Electron affinity, ionisation energy and minimum direct gap across films with (10-10) faces

Listed are 6 films with (10-10) faces with their electron affinity, ionisation energy and minimum direct gap, as calculated with PBEsol+D3 in SIESTA.

```
crystal         crystal structure                    film  electron affinity (eV)  ionisation energy (eV)  minimum direct gap (eV)
InAs(10-10)              wurtzite                  14.9 Å                   4.285                    4.81                     0.52
SiC(10-10)               wurtzite        10.7 Å, H-capped                   2.342                    4.93                     2.90
HgTe(10-10)              wurtzite                   4.0 Å                   3.500                    4.99                     1.49
InN(10-10)               wurtzite                   9.3 Å                   4.742                    5.21                     0.47
ZnTe(10-10)                     –  7 Å, Te at the surface                   3.294                    5.24                     1.94
Zn2TeSe(10-10)                  –  7 Å, Se at the surface                   3.649                    5.80                     2.15
```

The ionisation energy and the minimum direct gap show no clear relation in this table. The ionisation energy of InN(10-10) (5.21 eV) is close to that of ZnTe(10-10) (5.24 eV), yet their minimum direct gap differs clearly, 0.47 eV against 1.94 eV.